**Computed values for crystals that contain scandium: Young's modulus, volume per atom and longitudinal speed of sound**

The table lists the Young's modulus, volume per atom and longitudinal speed of sound of 10 crystals that contain scandium. All values were calculated with PBEsol in Quantum ESPRESSO 7.5.

```
crystal	Young's modulus (GPa)	volume per atom (Å³)	longitudinal speed of sound (km/s)
Sc3AlPb (Pm-3m)	77.77	25.799	4.40
Sc7Ti (P-6m2)	90.91	22.512	5.76
Sc3AuPt2 (P-3m1)	112.86	17.773	4.16
ScAuGe (half-Heusler)	118.52	19.772	4.38
ScNi (CsCl type)	133.09	15.178	5.76
ScNO4 (I4_1/amd)	161.06	9.462	7.72
Sc6InSnB2 (Fm-3m)	163.10	19.642	6.34
ScZr3Ru4 (Im-3m)	228.67	16.623	5.84
YSc2InN4 (Cm)	289.38	12.304	7.62
ScAl2InN4 (R3m)	350.69	10.090	8.62
```

When the crystals are compared, a larger volume per atom is usually matched by a lower Young's modulus. Against this tendency, the Young's modulus of Sc6InSnB2 (163.10 GPa) is higher than that of ScNi (133.09 GPa), although Sc6InSnB2 has a larger volume per atom (19.642 Å³ against 15.178 Å³). The volume per atom ranges from 9.462 Å³ for ScNO4 to 25.799 Å³ for Sc3AlPb.